**Effective electron mass and formation energy for a set of crystals of space group Cm**

Given below are effective electron mass and formation energy of 9 crystals of space group Cm, as calculated with r2SCAN using VASP.

\begin{tabular}{lrr}
\hline
crystal & electron mass (mₑ) & formation energy (eV/atom) \\
\hline
Mg3Sc2Al3InO12 & 0.431 & -3.183 \\
MgZnSi2GeO8 & 0.397 & -2.472 \\
Al4Ga3InN8 & 0.249 & -1.071 \\
Mg2ZnCd2O5 & 0.243 & -1.951 \\
ScAlGaIn3N6 & 0.201 & -0.711 \\
AlGa6InN8 & 0.181 & -0.707 \\
MgZnTe2 & 0.170 & -0.797 \\
AlGa3Sb2P2 & 0.120 & -0.316 \\
Ag2HgSiTe3Se & 0.105 & -0.178 \\
\hline
\end{tabular}

A tendency is seen: as the formation energy rises, the effective electron mass mostly falls. Compare Al4Ga3InN8 (formation energy -1.071 eV/atom, effective electron mass 0.249 mₑ) with Mg2ZnCd2O5 (formation energy -1.951 eV/atom, effective electron mass 0.243 mₑ). Al4Ga3InN8 has the higher formation energy, yet the larger effective electron mass. A mean effective electron mass of 0.357 mₑ is found for the 3 crystals that contain oxygen, against 0.171 mₑ for the rest.